For 11 crystals of four elements, the table gives the elastic constant C13, elastic constant C12 and minimum optical phonon frequency. These values come from calculations with MACE-MPA-0, carried out in MACE.

\begin{tabular}{lrrr}
\hline
crystal & C13 (GPa) & C12 (GPa) & min. optical phonon at Γ (cm⁻¹) \\
\hline
Ni2PtTeO6 (R3) & 114.31 & 140.8 & 137.4 \\
TaNbSiC (R3m) & 137.20 & 138.6 & 113.5 \\
Mn6Zn2BN (P4/mmm) & 80.80 & 70.8 & 108.1 \\
TaCo3Ru3W (P4mm) & 215.95 & 201.7 & 107.1 \\
YScV2O6 (P-3m1) & 114.96 & 147.4 & 82.6 \\
Ti4AlInO2 (P-6m2) & 130.56 & 97.0 & 73.2 \\
BaSr2Ta3O9 (P4/mmm) & 97.03 & 98.0 & 55.0 \\
Na2Li2SO (R3m) & 24.26 & 433.6 & 48.8 \\
MnFe2PtGe2 (P3m1) & 18.78 & 89.1 & 44.4 \\
CdSnPb4Te6 (P-3m1) & 29.84 & 30.1 & 22.6 \\
GaInBi2O6 (P-3m1) & 73.12 & 202.8 & -241.8 \\
\hline
\end{tabular}

The elastic constant C13 and the minimum optical phonon frequency tend to move together. A higher elastic constant C13 usually comes with a higher minimum optical phonon frequency, but not in every case. One exception is TaCo3Ru3W compared with Ni2PtTeO6. Although the elastic constant C13 of TaCo3Ru3W is higher, at 215.95 GPa against 114.31 GPa, its minimum optical phonon frequency of 107.1 cm⁻¹ is lower than the 137.4 cm⁻¹ of Ni2PtTeO6.

If we look down the frequency column and find a negative number, we should take it as an imaginary frequency. That is the sign that the structure would not remain stable in this arrangement. A calculation of this kind does not establish that each crystal can be made, and some of these are known only on paper.